The table below lists the band gap and formation energy of 13 crystals that contain magnesium, which I calculated with rev-vdW-DF2 in CP2K.

```
crystal      structure  band gap (eV)  formation energy (eV/atom)
MgCd5As4         P-42m           0.00                      0.0356
Mg3Zn       Cu3Au type           0.00                     -0.0039
MgB2            P6/mmm           0.00                     -0.0669
Mg3As2           Pn-3m           0.16                     -0.3471
MgHgTe2           P3m1           0.26                     -0.4498
LiMgPd2        Heusler           0.00                     -0.5788
MgZn3Se4         P-43m           1.28                     -0.8122
MgSnSeS         P4/mmm           0.00                     -0.8199
Mg3ZnS4           R-3m           1.58                     -1.3178
SrMg3Se4         Pm-3m           0.98                     -1.3328
MgSc4ZnSe8       F-43m           0.49                     -1.5356
MgSc2Se4        spinel           1.01                     -1.6210
Sr3MgSe4         Pm-3m           0.44                     -1.8268
```

A close match in formation energy does not mean a close match in band gap. MgZn3Se4 (-0.8122 eV/atom) and MgSnSeS (-0.8199 eV/atom) show this, with band gaps of 1.28 eV and 0.00 eV. Sorting the table by formation energy puts most crystals in roughly the reverse order by band gap, so a higher formation energy usually means a smaller band gap. I find that MgZn3Se4 and Sr3MgSe4 break the tendency. MgZn3Se4 has the higher formation energy (-0.8122 eV/atom to -1.8268 eV/atom), while its band gap, 1.28 eV, is larger than that of Sr3MgSe4, 0.44 eV.